## Calculated electron–phonon coupling constant and minimum optical phonon frequency of crystals that contain germanium

Listed in this table are 8 crystals that contain germanium, together with their electron–phonon coupling constant and minimum optical phonon frequency. All values were calculated with PBEsol using the unnamed code.

```
crystal     structure  electron–phonon coupling λ  min. optical phonon at Γ (cm⁻¹)
SrCdGe          P-6m2                        0.57                             47.9
TiMoGe2          P4mm                        0.34                            132.5
HfTiSi2Ge2       F222                        0.34                            103.8
NiPtSiGe       Pmn2_1                        0.30                             74.4
TiRu2Ge        P4/mmm                        0.29                            126.2
TiPtSiGe       Pmn2_1                        0.28                             85.0
NiPtGe         P4/nmm                        0.11                             73.2
W2Si3Ge          P4mm                        0.10                            131.8
```

Within this set of crystals, the minimum optical phonon frequency shows no evident dependence on the electron–phonon coupling constant. Of the crystals in the table, SrCdGe has the largest electron–phonon coupling constant, at 0.57, and W2Si3Ge the smallest, at 0.10.